**Mean nearest-neighbour distance, minimum optical phonon frequency and maximum zone-centre phonon frequency without LO shift for a set of crystals of space group P-3m1**

The table below lists the mean nearest-neighbour distance, minimum optical phonon frequency and maximum zone-centre phonon frequency without LO shift of 19 crystals of space group P-3m1. All values were calculated with SevenNet-l3i5 in SevenNet 0.13.0.

| crystal | mean nearest-neighbour distance (Å) | min. optical phonon at Γ (cm⁻¹) | max. phonon at Γ, no LO shift (cm⁻¹) |
|---|---|---|---|
| Nb7CrN8 | 2.2241 | −230.63 | 648.8 |
| Ca3ZrTi2O9 | 2.0701 | −183.35 | 890.4 |
| Sc2GaInS6 | 2.5447 | −83.22 | 390.3 |
| Rb2ZnCuCl6 | 2.6804 | −46.64 | 234.0 |
| ZnCu2PbO4 | 1.9153 | 27.60 | 722.7 |
| CsCu3O2 | 2.1234 | 34.26 | 565.0 |
| Ti7CrN8 | 2.1287 | 39.76 | 623.9 |
| TaMoN2 | 2.2304 | 39.77 | 367.9 |
| GaInCu2O4 | 1.9193 | 46.78 | 692.5 |
| AlAg | 2.7476 | 47.99 | 283.9 |
| Ni5CuSn6 | 2.5666 | 48.55 | 256.7 |
| SrCd2As2 | 2.8493 | 58.01 | 145.4 |
| Mg2ZrHfSi2 | 2.7365 | 71.58 | 326.4 |
| La2O3 | 2.4426 | 95.39 | 429.6 |
| Hf2TiC3 | 2.2634 | 105.00 | 638.1 |
| TaCrN2 | 2.0903 | 108.53 | 466.5 |
| Fe2Si | 2.3876 | 153.81 | 350.8 |
| Sc2O3 | 2.1149 | 168.88 | 538.5 |
| CaMg2N2 | 2.2321 | 187.86 | 489.6 |

As a rough rule in this set, the higher the maximum zone-centre phonon frequency without LO shift, the smaller the mean nearest-neighbour distance, with some pairs breaking the pattern. Hf2TiC3 runs against this trend. Its maximum zone-centre phonon frequency without LO shift is higher than that of TaCrN2 (638.1 cm⁻¹ against 466.5 cm⁻¹), yet its mean nearest-neighbour distance is larger (2.2634 Å against 2.0903 Å). The mean nearest-neighbour distance spans a range from 1.9153 Å for ZnCu2PbO4 up to 2.8493 Å for SrCd2As2, which mark the smallest and largest values in the set.

Negative values in this phonon table are how imaginary frequencies are listed. If one appears, the crystal is not stable in the structure given here.